Calculated volume per atom and density across crystals of two elements

The values of volume per atom and density in the table come from PBE calculations in VASP on 15 crystals of two elements. We derive the mean atomic mass from the formula, not from the calculations.

| crystal | volume per atom (Å³) | density (g/cm³) | mean atomic mass (u) |
|---|---|---|---|
| ZrCl5 (P-6m2) | 47.84 | 1.55 | 44.7 |
| Sn3S5 (R32) | 33.82 | 3.17 | 64.6 |
| CsH2 (rutile) | 31.06 | 2.40 | 45.0 |
| CeAs (rock salt) | 26.35 | 6.78 | 107.5 |
| Zr2Cl (R-3m) | 24.46 | 4.93 | 72.6 |
| Si3Se2 (P-3m1) | 22.78 | 3.53 | 48.4 |
| TiGe4 (P-43m) | 21.95 | 5.12 | 67.7 |
| NbAs (I4_1md) | 17.73 | 7.86 | 83.9 |
| MoS2 (I4_1/amd) | 17.49 | 5.07 | 53.4 |
| BeGa3 (P4/mmm) | 16.23 | 5.58 | 54.5 |
| VSi (rock salt) | 14.60 | 4.49 | 39.5 |
| Si3B4 (P-6) | 13.83 | 2.19 | 18.2 |
| HoO3 (P-3m1) | 13.73 | 6.44 | 53.2 |
| Ti3H2 (P-4m2) | 11.12 | 4.35 | 29.1 |
| LiF (Pc) | 10.30 | 2.09 | 13.0 |

At 7.86 g/cm³, the density of NbAs exceeds that of every other crystal here, and at 1.55 g/cm³, the density of ZrCl5 falls below all the rest. Where the density is higher, the mean atomic mass is usually higher too.

One exception involves HoO3 and Zr2Cl. The density of HoO3 is higher (6.44 g/cm³ against 4.93 g/cm³), but its mean atomic mass is lower (53.2 u against 72.6 u). Density divides mean atomic mass by volume per atom. For Zr2Cl the volume per atom is 24.46 Å³, for HoO3 it is 13.73 Å³, and this extra room makes Zr2Cl the less dense of the two even though its atoms are heavier. VSi and Sn3S5 likewise break the pattern. VSi shows the higher density, 4.49 g/cm³ compared with 3.17 g/cm³, but its mean atomic mass is lower, at 39.5 u compared with 64.6 u for Sn3S5. With a volume per atom of 33.82 Å³ against 14.60 Å³, the atoms of Sn3S5 take up more room than those of VSi. This outweighs their greater mass and makes Sn3S5 the less dense crystal.